## Crystals with the fluorite structure: lattice parameter a and minimum direct gap

With VASP, the lattice parameter a and minimum direct gap were computed at the rSCAN level for 7 crystals with the fluorite structure, which are collected in the following table.

```
crystal,a (Å),minimum direct gap (eV)
SiO2,4.53,2.654
TiO2,4.79,2.219
HgF2,5.55,1.470
CaCl2,6.69,5.340
PbCl2,6.96,4.451
SrCl2,6.98,5.953
BaCl2,7.32,6.066
```

The largest minimum direct gap in the table is found for BaCl2 (6.066 eV), the smallest for HgF2 (1.470 eV). A tendency is seen for the minimum direct gap to be larger where the lattice parameter a is larger. Against this tendency, the minimum direct gap of HgF2 (1.470 eV) is smaller than that of SiO2 (2.654 eV), even though the lattice parameter a of HgF2 (5.55 Å) is larger than that of SiO2 (4.53 Å).